**Results for crystals that contain zirconium, elastic constant C11, volume per atom and longitudinal speed of sound**

The table below gives the elastic constant C11, volume per atom and longitudinal speed of sound of 6 crystals that contain zirconium, all calculated with r2SCAN in the unnamed code.

```json
[
  {"crystal": "ZrB2", "structure": "P6/mmm", "C11 (GPa)": 581, "volume per atom (Å³)": 10.3, "longitudinal speed of sound (km/s)": 9.6},
  {"crystal": "ZrTaNb2N4", "structure": "P-6m2", "C11 (GPa)": 594, "volume per atom (Å³)": 10.9, "longitudinal speed of sound (km/s)": 7.7},
  {"crystal": "ZrHfNb2N4", "structure": "P-6m2", "C11 (GPa)": 545, "volume per atom (Å³)": 11.2, "longitudinal speed of sound (km/s)": 7.4},
  {"crystal": "Zr2TaNbN4", "structure": "P-6m2", "C11 (GPa)": 553, "volume per atom (Å³)": 11.3, "longitudinal speed of sound (km/s)": 7.5},
  {"crystal": "ZrAl3", "structure": "Cu3Au type", "C11 (GPa)": 197, "volume per atom (Å³)": 17.0, "longitudinal speed of sound (km/s)": 7.1},
  {"crystal": "ZrTe", "structure": "NiAs type", "C11 (GPa)": 133, "volume per atom (Å³)": 24.1, "longitudinal speed of sound (km/s)": 4.9}
]
```

The volume per atom is largest for ZrTe (24.1 Å³) and smallest for ZrB2 (10.3 Å³). Crystals with a higher longitudinal speed of sound mostly have a smaller volume per atom, though not without exceptions. Not every pair follows the tendency. Zr2TaNbN4 has a higher longitudinal speed of sound than ZrHfNb2N4 (7.5 km/s against 7.4 km/s), yet its volume per atom of 11.3 Å³ is larger than the 11.2 Å³ of ZrHfNb2N4. For the 3 crystals that contain niobium, the volume per atom averages 11.1 Å³. The remaining crystals average 17.1 Å³.